For 12 crystals of space group R3 that contain oxygen, we calculated the band gaps with MS2, using VASP, and gathered the results in the table. Before these calculations, the structures had been relaxed with PBEsol. The average atomic mass comes from the chemical formula rather than from the calculations. One caution applies here. Whether every one of these crystals can be made is not something such calculations reveal, and some are known only on paper.

```json
[
  {"crystal": "Sc2GaInO6", "band gap (eV)": 3.6, "mean atomic mass (u)": 37.0},
  {"crystal": "Mg2ZrTiO6", "band gap (eV)": 4.2, "mean atomic mass (u)": 28.4},
  {"crystal": "V2InTlO6", "band gap (eV)": 2.6, "mean atomic mass (u)": 51.7},
  {"crystal": "Y2ScAlO6", "band gap (eV)": 4.9, "mean atomic mass (u)": 34.6},
  {"crystal": "Li2NbVO6", "band gap (eV)": 2.8, "mean atomic mass (u)": 25.4},
  {"crystal": "Li2NbBiO6", "band gap (eV)": 1.8, "mean atomic mass (u)": 41.2},
  {"crystal": "Li2TaNbO6", "band gap (eV)": 3.7, "mean atomic mass (u)": 38.4},
  {"crystal": "Mg2TiSiO6", "band gap (eV)": 3.9, "mean atomic mass (u)": 22.1},
  {"crystal": "NaLiTaNbO6", "band gap (eV)": 3.4, "mean atomic mass (u)": 40.0},
  {"crystal": "Cd2GeSnO6", "band gap (eV)": 1.1, "mean atomic mass (u)": 51.2},
  {"crystal": "In2CdGeO6", "band gap (eV)": 1.2, "mean atomic mass (u)": 51.1},
  {"crystal": "Zn2GeSnO6", "band gap (eV)": 1.6, "mean atomic mass (u)": 41.8}
]
```

There is a clear tendency here for a larger band gap to come with a lower mean atomic mass. The trend does not hold for Li2TaNbO6 and Li2NbVO6. With 3.7 eV against 2.8 eV, Li2TaNbO6 is the one whose band gap is larger, but its mean atomic mass is higher (38.4 u against 25.4 u). Split the table in two. The 3 crystals that contain germanium average 1.3 eV in band gap, the others 3.4 eV.